Here we look at 10 crystals that contain phosphorus. For each one, PBEsol calculations in GPAW gave the elastic constant C33, bulk modulus and estimated Vickers hardness shown in the table.

| crystal | structure | C33 (GPa) | bulk modulus (GPa) | estimated Vickers hardness (GPa) |
|---|---|---|---|---|
| Al3PN2 | I-4m2 | 164.2 | 146.59 | 11 |
| AlBSbP | P3m1 | 225.7 | 91.14 | 9 |
| Al2BAsP2 | I-4m2 | 184.3 | 97.51 | 8 |
| GaP | wurtzite | 184.9 | 86.83 | 7 |
| AlGeP | P3m1 | 160.5 | 80.08 | 7 |
| Al2PN | R3m | 250.8 | 108.90 | 7 |
| AlIn2P3 | I-4m2 | 103.3 | 74.04 | 5 |
| InP | wurtzite | 132.3 | 67.79 | 5 |
| In3SbP2 | P3m1 | 108.6 | 56.92 | 4 |
| In2SbP | P-4m2 | 77.2 | 53.81 | 4 |

The 4 crystals that contain indium have a mean estimated Vickers hardness of 4 GPa, the others one of 8 GPa. Where the estimated Vickers hardness is higher, the bulk modulus is usually higher too. One pair that goes against it is AlBSbP (estimated Vickers hardness 9 GPa, bulk modulus 91.14 GPa) and Al2PN (estimated Vickers hardness 7 GPa, bulk modulus 108.90 GPa). AlBSbP has the higher estimated Vickers hardness, yet its bulk modulus is lower.